The table below lists the band gap, electron affinity and mean nearest-neighbour distance of 8 sheets that contain aluminium. All values were calculated with r2SCAN in the unnamed code.

```
crystal	band gap (eV)	electron affinity (eV)	mean nearest-neighbour distance (Å)
Al7GaTe2Se2S4	1.8	3.8	2.378
AlGaIn2Se4	1.8	3.7	2.550
Ga3AlN4	3.0	2.5	1.814
GaAlN2	3.2	2.3	1.803
GaAl3N4	3.3	2.2	1.798
AlN	3.5	2.1	1.792
AlClO	6.9	1.4	2.008
AlF3	9.8	1.4	1.815
```

The band gap and the electron affinity mostly move in opposite directions. A crystal with a larger band gap usually has a smaller electron affinity. Splitting the table by whether the crystals contain gallium gives 5 crystals with a mean electron affinity of 2.9 eV, and a mean of 1.6 eV for the rest.